The formation energy, volume per atom and band gap of crystals that contain arsenic

The table below gives the formation energy, volume per atom and band gap of 14 crystals that contain arsenic, calculated with LDA in GPAW 26.7.0. Mean atomic masses are taken from the formulae and do not come from the calculations.

| crystal | structure | formation energy (eV/atom) | volume per atom (Å³) | mean atomic mass (u) | band gap (eV) |
|---|---|---|---|---|---|
| Al3Ga5Sb4As4 | Cm | −0.2198 | 25.047 | 76 | 0.0 |
| Cd2AsBr | R3m | −0.3384 | 28.765 | 95 | 0.0 |
| PdAs2 | Pa-3 | −0.3746 | 17.465 | 85 | 0.0 |
| Ga4SbAs2P | Pmm2 | −0.2639 | 22.936 | 73 | 0.3 |
| AlBAsN | P3m1 | −0.7042 | 12.089 | 32 | 0.5 |
| NbMoAs2 | Imm2 | −0.5349 | 16.121 | 85 | 0.0 |
| GaAl3As4 | P-43m | −0.4276 | 22.371 | 56 | 1.1 |
| Al4SbAs2P | Pm | −0.3958 | 23.125 | 51 | 0.6 |
| In4AsP3 | P-43m | −0.2203 | 25.203 | 78 | 0.4 |
| Ga2AsBr | Pmn2_1 | −0.2937 | 27.007 | 74 | 0.7 |
| In4SbAs2P | Pmm2 | −0.1693 | 27.889 | 95 | 0.0 |
| TaNbAsP | Cm | −0.8868 | 15.984 | 95 | 0.0 |
| NaAsSe2 | R3m | −0.5167 | 22.087 | 64 | 0.5 |
| GaIn3As3P | Pmm2 | −0.2323 | 25.275 | 84 | 0.0 |

Crystals with a higher formation energy tend to have a larger volume per atom as well. Al3Ga5Sb4As4 is an exception: its formation energy is higher than that of Cd2AsBr (−0.2198 eV/atom against −0.3384 eV/atom), yet its volume per atom is smaller (25.047 Å³ against 28.765 Å³).